**Electron affinity, surface energy, minimum direct gap and mean nearest-neighbour distance across films with (110) faces**

So what we're looking at is electron affinity, surface energy, minimum direct gap and mean nearest-neighbour distance for 11 films with (110) faces, all calculated with PBEsol+D3 in SIESTA.

| crystal | crystal structure | film | electron affinity (eV) | surface energy (J/m²) | minimum direct gap (eV) | mean nearest-neighbour distance (Å) |
|---|---|---|---|---|---|---|
| RbI(110) | CsCl type | 12.3 Å | 1.43 | 0.275 | 3.34 | 3.75 |
| Sn2IF3(110) | Cmcm | 4.1 Å | 2.79 | 0.291 | 3.06 | 2.32 |
| RbCl(110) | CsCl type | 13.7 Å | 0.42 | 0.395 | 4.70 | 3.33 |
| CdTe(110) | zinc blende | 9.2 Å | 3.72 | 0.407 | 1.62 | 2.77 |
| GaCuSe2(110) | I-42d | 4.0 Å | 3.53 | 0.630 | 2.00 | 2.37 |
| ZnS(110) | zinc blende | 3.9 Å | 3.00 | 0.712 | 3.19 | 2.26 |
| ZnF2(110) | rutile | 13.6 Å | 4.77 | 0.818 | 3.40 | 1.98 |
| AlAs(110) | zinc blende | 10.1 Å | 4.56 | 1.007 | 1.24 | 2.45 |
| In2Ge2O7(110) | C2/m | 5.3 Å | 5.85 | 1.252 | 1.61 | 1.85 |
| Zn2CdO3(110) | Cmc2_1 | 10.1 Å | 4.87 | 1.434 | 0.92 | 1.97 |
| ZnO(110) | zinc blende | 9.7 Å | 4.52 | 1.597 | 1.37 | 1.92 |

A crystal with a larger minimum direct gap here usually has a lower surface energy, though it isn't a strict rule. Not every crystal fits, though. ZnF2(110) has a minimum direct gap of 3.40 eV against 3.06 eV for Sn2IF3(110), but its surface energy, at 0.818 J/m², is higher than the 0.291 J/m² of Sn2IF3(110).

Going by the trend, RbCl(110) has the larger minimum direct gap, 4.70 eV against 3.34 eV for RbI(110), so one would expect the usual ordering in surface energy. It does not hold here either, since 0.395 J/m² for RbCl(110) is higher than 0.275 J/m² for RbI(110). For CdTe(110) and In2Ge2O7(110) the minimum direct gap hardly differs (1.62 eV and 1.61 eV), while the surface energy clearly does (0.407 J/m² and 1.252 J/m²). Averaged over the 3 crystals that contain oxygen, the minimum direct gap is 1.30 eV, while the others come to 2.82 eV. For minimum direct gap, the two ends are RbCl(110) at 4.70 eV and Zn2CdO3(110) at 0.92 eV.